We calculated band gaps for 14 crystals of space group I-4. The method was LDA, and the program was Quantum ESPRESSO. The crystal structures were relaxed beforehand with PBE. The formula of each crystal fixes its mean atomic mass. The calculations play no part in it. Whether all of these crystals can be made is not shown by the calculations. Some exist only on paper.

| crystal | band gap (eV) | mean atomic mass (u) |
|---|---|---|
| AlIn4As5 | 0.00 | 86.1 |
| ZrHfGe2O8 | 3.81 | 45.2 |
| HfSnTe4 | 0.22 | 134.6 |
| CaTiRuPbO6 | 0.00 | 49.2 |
| Hf5SiN8 | 1.75 | 73.8 |
| Al4As3PO16 | 4.27 | 25.8 |
| AlGaCu2Se4 | 0.23 | 67.5 |
| Ta5Nb5Si6 | 0.00 | 96.1 |
| GaPO4 | 4.51 | 27.4 |
| Si5GeN8 | 3.43 | 23.2 |
| AlIn4Sb5 | 0.00 | 109.5 |
| TiCu2PbSe4 | 0.40 | 87.3 |
| Mg4NbAlO8 | 3.41 | 24.7 |
| HfSnS4 | 1.37 | 70.9 |

For the 5 crystals that contain oxygen, the mean band gap is 3.20 eV. For the rest it is 0.82 eV. The mean atomic mass and the band gap tend to move in opposite directions. The tendency does not hold for TiCu2PbSe4 and CaTiRuPbO6. TiCu2PbSe4 has a higher mean atomic mass (87.3 u vs. 49.2 u). Its band gap is nonetheless larger (0.40 eV vs. 0.00 eV).